# Values of bulk modulus and heat capacity at 300 K in crystals that contain lutetium

What follows is a table of bulk modulus and heat capacity at 300 K for 8 crystals that contain lutetium, computed with PBEsol in VASP.

```
crystal	structure	bulk modulus (GPa)	isobaric heat capacity at 300 K (J/(K·mol of atoms))
Lu3YPt4Sb4	P-43m	113.50	25
LuAu	CsCl type	108.53	26
LuAsO4	I4_1/amd	146.62	19
LuZrRu2	Heusler	172.87	24
LuCd	CsCl type	69.80	26
LuHg	CsCl type	81.80	26
LuNiBi	half-Heusler	95.33	25
LuCo3B2	P6/mmm	235.15	21
```

- On the whole, the bulk modulus goes down as the heat capacity at 300 K goes up: where the heat capacity at 300 K is higher, the bulk modulus is mostly lower.
- The tendency does not hold for LuAu and LuNiBi. Although LuAu has a higher heat capacity at 300 K (26 J/(K·mol of atoms) against 25 J/(K·mol of atoms)), its bulk modulus (108.53 GPa) is higher than that of LuNiBi (95.33 GPa).
- The bulk modulus ranges from 69.80 GPa for LuCd up to 235.15 GPa for LuCo3B2.